# Computed net spin moments per atom of crystals of three elements

We look at 9 crystals of three elements in this table. The net spin moments per atom were calculated with LDA, using SIESTA. The structures used here come from an earlier relaxation with PBE+D3(BJ). No calculation is behind the mean atomic mass. You can read it off the formula.

| crystal | structure | net moment per atom (μB) | mean atomic mass (u) |
|---|---|---|---|
| LiV2O5 | Pmmn | 0.00 | 23.60 |
| CrCo3O8 | R-3m | 0.20 | 29.73 |
| ZrVS4 | P-3m1 | 0.17 | 45.07 |
| NbVS4 | Pm | 0.00 | 45.35 |
| VMoS4 | P-3m1 | 0.07 | 45.86 |
| Zr3VS8 | P2/m | 0.08 | 48.42 |
| Cd3Cu5O8 | Imm2 | 0.00 | 48.93 |
| Hf3VS8 | P2/m | 0.08 | 70.24 |
| VPt3Se8 | P-3m1 | 0.13 | 105.66 |

Knowing the net spin moment per atom of a crystal in this table does not tell you much about its mean atomic mass.